### The volume per atom, Poisson's ratio and longitudinal speed of sound of crystals that contain silver

With MACE-MPA-0 in MACE 0.3.16, the volume per atom, Poisson's ratio and longitudinal speed of sound were calculated for 11 crystals that contain silver, and the table collects the results.

<table>
<tr><th>crystal</th><th>volume per atom (Å³)</th><th>Poisson's ratio</th><th>longitudinal speed of sound (km/s)</th></tr>
<tr><td>In5Ag (P4/mmm)</td><td>25.266</td><td>0.44</td><td>2.4</td></tr>
<tr><td>Cd2AgAuSb2 (R3m)</td><td>24.692</td><td>0.43</td><td>3.0</td></tr>
<tr><td>CuAgAu4Sn6 (P3m1)</td><td>23.163</td><td>0.39</td><td>2.9</td></tr>
<tr><td>ScZrAgHg5 (Amm2)</td><td>21.578</td><td>0.36</td><td>2.9</td></tr>
<tr><td>ScTaGa2Ag2 (Pmc2_1)</td><td>17.771</td><td>0.35</td><td>4.3</td></tr>
<tr><td>InCuAg2 (Pmm2)</td><td>17.710</td><td>0.38</td><td>3.4</td></tr>
<tr><td>NiAg2Sn (Pm)</td><td>17.325</td><td>0.40</td><td>3.1</td></tr>
<tr><td>Ni4Ag2Au3Sn3 (P-3m1)</td><td>16.392</td><td>0.43</td><td>3.4</td></tr>
<tr><td>Al2CuAg (Pmm2)</td><td>15.093</td><td>0.34</td><td>4.8</td></tr>
<tr><td>CoCuAgRh (P1)</td><td>13.978</td><td>0.35</td><td>4.5</td></tr>
<tr><td>TaNbAg2O6 (P4/m)</td><td>12.680</td><td>0.29</td><td>5.9</td></tr>
</table>

Of the crystals listed, TaNbAg2O6 has the highest longitudinal speed of sound, at 5.9 km/s, and In5Ag the lowest longitudinal speed of sound, at 2.4 km/s. A higher longitudinal speed of sound mostly goes with a smaller volume per atom. A counterexample is ScTaGa2Ag2, whose longitudinal speed of sound of 4.3 km/s is higher than the 3.1 km/s of NiAg2Sn, while its volume per atom, 17.771 Å³, is larger than the 17.325 Å³ found for NiAg2Sn. Calculations of this kind do not show whether all of these crystals can be made, and some exist only on paper.